**Calculated Debye temperature and elastic constant C13 of crystals of space group P-6m2**

For 9 crystals of space group P-6m2, the Debye temperature and elastic constant C13 were calculated with r2SCAN, using the unnamed plane-wave code. The values are collected below. Mean atomic masses are given for comparison. They follow from the formula and are not an output of the calculations.

| crystal | mean atomic mass (u) | elastic Debye temperature (K) | C13 (GPa) |
|---|---|---|---|
| SiGe | 50 | 474 | 27 |
| NbAlC2 | 36 | 734 | 105 |
| LuGaIn2O6 | 57 | 406 | 110 |
| Nb2AsP | 73 | 509 | 138 |
| TiCo6Mo | 62 | 576 | 146 |
| HfNb3N4 | 64 | 668 | 152 |
| HfWN2 | 98 | 558 | 156 |
| W2MoC3 | 83 | 689 | 174 |
| HfMo3N4 | 65 | 570 | 212 |

Of the crystals in the table, HfMo3N4 has the highest elastic constant C13, 212 GPa, and SiGe the lowest, 27 GPa. Crystals with a higher mean atomic mass mostly have a higher elastic constant C13 as well, though not in every case. Nb2AsP and HfNb3N4 go the other way. Although the mean atomic mass of Nb2AsP is higher (73 u versus 64 u), its elastic constant C13 of 138 GPa is lower than the 152 GPa found for HfNb3N4. HfWN2 and HfMo3N4 likewise do not follow the pattern. HfWN2 has a higher mean atomic mass than HfMo3N4 (98 u and 65 u), while its elastic constant C13 is lower, at 156 GPa for HfWN2 and 212 GPa for HfMo3N4. The 3 crystals that contain molybdenum have a mean elastic constant C13 of 177 GPa, the others one of 115 GPa.